The table lists the calculated band gap, lattice parameter a, formation energy and density of states near the Fermi level of 6 crystals with the zinc-blende structure. All values were obtained with WC in GPAW.

| crystal | band gap (eV) | a (Å) | formation energy (eV/atom) | DOS within 0.2 eV of the Fermi level (states/eV per atom) |
|---|---|---|---|---|
| GeSn | 0.00 | 6.1135 | 0.025 | 0.0 |
| InBi | 0.00 | 6.7020 | 0.044 | 0.1 |
| TaC | 0.00 | 4.7980 | −0.077 | 0.4 |
| TaGe | 0.00 | 5.7934 | 1.076 | 0.8 |
| VN | 0.00 | 4.3987 | −0.913 | 1.1 |
| TaSn | 0.00 | 6.2372 | 1.614 | 1.1 |

Crystals with a higher formation energy tend to have a larger lattice parameter a. TaGe and GeSn depart from this tendency. The formation energy of TaGe is higher (1.076 eV/atom against 0.025 eV/atom), but its lattice parameter a is smaller (5.7934 Å against 6.1135 Å). The lattice parameter a is largest for InBi, at 6.7020 Å, and smallest for VN, at 4.3987 Å. The band gaps here come from WC, which usually underestimates them compared with measurement.